# Computed density and volume per atom of crystals of space group P-6m2

We calculate the density and volume per atom of 10 crystals of space group P-6m2 with PBE, using VASP, and collect the results in the table below. The formula fixes the mean atomic mass, so this column is not a calculated result.

```
crystal   mean atomic mass (u)  density (g/cm³)  volume per atom (Å³)
K3AlO2                      29             2.26                  21.6
TiSi5                       31             3.47                  15.0
ZrCl5                       45             1.55                  47.8
WC4                         46             7.54                  10.2
Sr3Al2O                     55             2.19                  42.0
Nb3C2                       61             7.56                  13.3
Zn                          65             6.70                  16.2
Zr                          91             6.47                  23.4
NbSe2I                      94             4.93                  31.8
Ti2SnTe3                   100             6.57                  25.1
```

In most cases a larger volume per atom comes with a lower density. A case that does not fit is the comparison of Ti2SnTe3 (volume per atom 25.1 Å³, density 6.57 g/cm³) with TiSi5 (volume per atom 15.0 Å³, density 3.47 g/cm³), where the larger volume per atom is accompanied by a higher density. The crystal Ti2SnTe3 is denser than TiSi5 even though its volume per atom is larger. The reason is that its atoms are heavier on average, 100 u against 31 u, and density is the mean atomic mass divided by the volume per atom. A further exception appears for NbSe2I and K3AlO2. Although NbSe2I has the larger volume per atom, with 31.8 Å³ against 21.6 Å³ for K3AlO2, the calculation gives NbSe2I a density of 4.93 g/cm³, which is higher than the 2.26 g/cm³ of K3AlO2. We find NbSe2I denser than K3AlO2 despite its larger volume per atom. This follows from the mean atomic mass: 94 u for NbSe2I and 29 u for K3AlO2. Because density is this mass divided by the volume per atom, the heavier atoms decide the outcome. Nb3C2 gives the highest density, 7.56 g/cm³. At the other end, ZrCl5 gives 1.55 g/cm³.